For this entry we calculated the density, formation energy and volume per atom of 11 crystals of space group Pm that contain nitrogen, using SevenNet-l3i5 as implemented in SevenNet 0.13.0. The mean atomic mass is not a calculated result. It follows directly from the formula.

| crystal | density (g/cm³) | mean atomic mass (u) | formation energy (eV/atom) | volume per atom (Å³) |
|---|---|---|---|---|
| HfTiRu2N2 | 10.2 | 76 | −0.66 | 12.338 |
| AlGaIn2N4 | 5.9 | 48 | −0.38 | 13.528 |
| Nb3Ga3N8 | 5.0 | 43 | −0.53 | 14.199 |
| Y2AlGaN4 | 4.6 | 41 | −1.11 | 14.870 |
| Ga2InBN4 | 5.9 | 40 | −0.24 | 11.217 |
| AlGa3PN3 | 4.8 | 39 | −0.43 | 13.320 |
| YSc6InN8 | 5.0 | 37 | −1.62 | 12.153 |
| Al3InPN3 | 4.1 | 34 | −0.74 | 13.773 |
| ScGa2BN4 | 4.8 | 31 | −0.69 | 10.929 |
| Zn3Al2Si3N8 | 4.4 | 28 | −0.86 | 10.607 |
| Si3C3N8 | 3.3 | 17 | 0.02 | 8.418 |

Of all the entries, Y2AlGaN4 has the largest volume per atom, at 14.870 Å³, and Si3C3N8 has the smallest, at 8.418 Å³. There is a rough trend in the table: a higher mean atomic mass mostly comes with a larger volume per atom. An exception to watch for is HfTiRu2N2. Its mean atomic mass of 76 u is above the 41 u of Y2AlGaN4, and still its volume per atom (12.338 Å³) is smaller than that of Y2AlGaN4 (14.870 Å³). A further exception comes from comparing Ga2InBN4 with Al3InPN3. For mean atomic mass, Ga2InBN4 reaches 40 u and Al3InPN3 reaches 34 u, so the mean atomic mass of Ga2InBN4 is higher. Even so, the volume per atom of Ga2InBN4 (11.217 Å³) is smaller than that of Al3InPN3 (13.773 Å³). The 5 crystals that contain aluminium have a mean volume per atom of 13.220 Å³. The others average 11.542 Å³.